All values in the following table come from r2SCAN calculations in VASP 6.6.1 and give the Debye temperature, longitudinal speed of sound and volume per atom of 7 crystals of three elements.

| crystal | structure | elastic Debye temperature (K) | longitudinal speed of sound (km/s) | volume per atom (Å³) |
|---|---|---|---|---|
| KSnSb | P6_3mc | 186.71 | 3.225 | 36.86 |
| In3As2P | I-4m2 | 265.31 | 4.398 | 27.54 |
| AlCuTe2 | I-42d | 251.85 | 4.194 | 27.38 |
| Ca4SeS3 | Pm-3m | 429.84 | 6.237 | 23.94 |
| Si4Ge3Sn | P-43m | 430.26 | 6.101 | 22.72 |
| Ti3TlN | Pm-3m | 185.03 | 4.760 | 14.76 |
| ScInN2 | P4/mmm | 637.17 | 7.548 | 12.12 |

- The largest volume per atom in the table belongs to KSnSb (36.86 Å³), and the smallest to ScInN2 (12.12 Å³).
- As a rule of thumb for this table, a larger volume per atom goes along with a lower longitudinal speed of sound, though not in every case.
- One exception to this is Ca4SeS3, which has a larger volume per atom than Ti3TlN (23.94 Å³ against 14.76 Å³), yet its longitudinal speed of sound of 6.237 km/s is higher than the 4.760 km/s of Ti3TlN.